**Computed distance to the site's neighbours and change in volume per atom for a set of point defects in crystals that contain aluminium**

The 9 point defects in crystals that contain aluminium considered here were each calculated with GFN1-xTB, using tblite 0.8.0, and their distance to the site's neighbours and change in volume per atom are collected in the table.

| crystal | crystal structure | defect | mean distance to neighbours (Å) | change in volume (%) |
|---|---|---|---|---|
| Al2GaInP4 | P-4m2 | 25% Bi | 2.683 | 13.21 |
| Al2Ga2InAs5 | R3m | Zn-doped, cell of 30 atoms | 2.550 | 0.15 |
| Al2AsP | Pm | Bi-doped, cell of 48 atoms | 2.598 | 2.59 |
| AlGa4As4P | R3m | Sb-doped, cell of 30 atoms | 2.644 | 1.92 |
| Al2GaInAsP3 | Cm | Zn-doped, cell of 48 atoms | 2.511 | 0.59 |
| AlAs | zinc blende | P-doped, cell of 32 atoms | 2.358 | −0.12 |
| Al3Ga4As7 | Cm | Si-doped, cell of 28 atoms | 2.360 | 0.72 |
| AlGa5As6 | R3 | S-doped, cell of 24 atoms | 2.489 | 1.60 |
| Al5As2P3 | I-4m2 | Zn-doped, cell of 50 atoms | 2.544 | 0.53 |

In the majority of cases, the crystals of larger change in volume per atom are also those of larger distance to the site's neighbours. An exception is Si-doped Al3Ga4As7. Its change in volume per atom (0.72 %) is larger than that of Zn-doped Al2Ga2InAs5 (0.15 %), yet its distance to the site's neighbours, 2.360 Å, is smaller than the 2.550 Å of Zn-doped Al2Ga2InAs5. Crystals that contain phosphorus, 5 in number, show a mean distance to the site's neighbours of 2.596 Å, while the others show 2.439 Å. The largest distance to the site's neighbours in the table belongs to Al2GaInP4 with 25% Bi, with 2.683 Å. At the other end of the range lies P-doped AlAs, with 2.358 Å.